For 8 crystals of three elements, the elastic constant C11 and maximum zone-centre phonon frequency without LO shift were calculated with MACE at the MACE-MPA-0 level and are given in the table.

```
crystal    structure  C11 (GPa)  max. phonon at Γ, no LO shift (cm⁻¹)
Ga5Sb4As         I-4         78                                 221.2
MgCu4O5          R3m        176                                 540.0
La4Y2O9           R3        189                                 505.5
CdAg2Sn         P3m1         64                                 133.1
HgSnSe2         R-3m         70                                 123.7
ScGaO3            R3        296                                 625.8
MgIr4O8          R3m        143                                 531.5
Ga2In3Sb5        R3m         76                                 193.6
```

With 625.8 cm⁻¹, ScGaO3 has the highest maximum zone-centre phonon frequency without LO shift in the table, while HgSnSe2 has the lowest, 123.7 cm⁻¹. For most crystals in the table, a higher maximum zone-centre phonon frequency without LO shift corresponds to a higher elastic constant C11.

This does not hold for MgCu4O5 and La4Y2O9: MgCu4O5 has the higher maximum zone-centre phonon frequency without LO shift of the two, 540.0 cm⁻¹ compared with 505.5 cm⁻¹, while its elastic constant C11 of 176 GPa is lower than the 189 GPa of La4Y2O9. The 4 crystals that contain oxygen have a mean maximum zone-centre phonon frequency without LO shift of 550.7 cm⁻¹. For the others, the mean is 167.9 cm⁻¹.